The table below lists the effective hole mass and ionisation energy of 8 single layers, which we calculate with PBEsol+D3(BJ) in GPAW 26.7.0. The crystal structures come from an earlier relaxation with r2SCAN+D3(BJ).

| crystal | hole mass (mₑ) | ionisation energy (eV) |
|---|---|---|
| InSe | 3.9 | 6.0 |
| SnSe2 | 0.4 | 6.0 |
| PbI2 | 1.3 | 6.2 |
| MgZnI4 | 0.5 | 6.3 |
| CdI2 | 0.8 | 6.3 |
| SnS2 | 0.5 | 6.8 |
| BiBr3 | 2.7 | 7.2 |
| CdCl2 | 1.0 | 8.0 |

Across the table, the ionisation energy gives no clear indication of the effective hole mass. InSe has the largest effective hole mass in the table, 3.9 mₑ, and SnSe2 has the smallest, 0.4 mₑ.